Distance to the site's neighbours, maximum gap near the Fermi level and maximum atomic spin moment of point defects in crystals that contain titanium

I ran 6 point defects in crystals that contain titanium through GPAW at the PBE level. The table gives their distance to the site's neighbours, maximum gap near the Fermi level and maximum atomic spin moment.

```
crystal  crystal structure                      defect  mean distance to neighbours (Å)  max. gap near the Fermi level (eV)  max. spin moment of an atom (μB)
TiSiO4               F-43m                      25% Al                            1.764                                 4.1                              0.06
TiSiC2                P3m1  Sb-doped, cell of 32 atoms                            2.110                                 1.0                              0.09
TiSi2O6               C222  Bi-doped, cell of 36 atoms                            2.121                                 2.9                              0.13
TiO2                P6_222                    16.7% Br                            2.548                                 3.2                              0.33
TiPtSi        half-Heusler                    12.5% Mn                            2.556                                 0.3                              3.37
TiCl3                    –             12.5% Sn, sheet                            2.752                                 1.2                              0.73
```

Crystals with a larger maximum atomic spin moment mostly have a larger distance to the site's neighbours as well. It's a tendency, not a rule. TiPtSi with 12.5% Mn and TiCl3 with 12.5% Sn go against this. TiPtSi with 12.5% Mn has the larger maximum atomic spin moment of the two (3.37 μB against 0.73 μB), but its distance to the site's neighbours is smaller: 2.556 Å against 2.752 Å. I split the table. The 3 crystals that contain oxygen average 0.17 μB in maximum atomic spin moment. The remaining ones average 1.40 μB.